Band gaps computed for a set of crystals that contain sulfur

For this entry we calculated the band gaps of 7 crystals that contain sulfur, using PBE as implemented in FLEUR MaX-R8.1. The atomic positions and cell shapes used here were obtained earlier with PBEsol. The mean atomic mass is not a calculated result. It follows directly from the formula. The band gaps here come from PBE, which usually gives values below the measured ones.

| crystal | mean atomic mass (u) | band gap (eV) |
|---|---|---|
| MgS (wurtzite) | 28 | 3.5 |
| Ta2SeS (P-6m2) | 118 | 0.0 |
| AlAgS2 (P3m1) | 50 | 1.9 |
| Zn2SeS (Pmn2_1) | 60 | 1.7 |
| BaSnSO2 (P4/mmm) | 64 | 0.0 |
| Hf2CS (P6_3/mmc) | 100 | 0.0 |
| Zn2HgSe2S (I-4m2) | 87 | 0.5 |

If you sort by mean atomic mass, you will see the band gap fall as the mean atomic mass rises for most of the crystals, though not for every one. An exception to watch for is Zn2HgSe2S. Its mean atomic mass of 87 u is above the 64 u of BaSnSO2, and still its band gap (0.5 eV) is larger than that of BaSnSO2 (0.0 eV).